## Mean nearest-neighbour distance and effective electron mass calculated for crystals of space group Immm

The following table summarizes the mean nearest-neighbour distance and effective electron mass of 12 crystals of space group Immm, as calculated with Quantum ESPRESSO at the PBEsol level.

| crystal | mean nearest-neighbour distance (Å) | electron mass (mₑ) |
|---|---|---|
| Sc2TaNbO8 | 1.991 | 0.9 |
| Ca2BeF6 | 1.932 | 0.6 |
| ZrHf2SnO8 | 2.074 | 0.6 |
| CsO | 2.192 | 0.6 |
| Li2AgCl3 | 2.543 | 0.4 |
| Li2PdS2 | 2.356 | 0.4 |
| Al2GaN3 | 2.030 | 0.4 |
| HfSi2GeO8 | 1.829 | 0.4 |
| Sc2GaN3 | 2.167 | 0.4 |
| KNa3Br2O | 2.471 | 0.3 |
| Si2GeSnO8 | 1.826 | 0.3 |
| Mg2ZnO3 | 2.104 | 0.3 |

The largest mean nearest-neighbour distance in the table is found for Li2AgCl3 (2.543 Å), and the smallest for Si2GeSnO8 (1.826 Å). The mean nearest-neighbour distance does not vary in any systematic way with the effective electron mass for these crystals.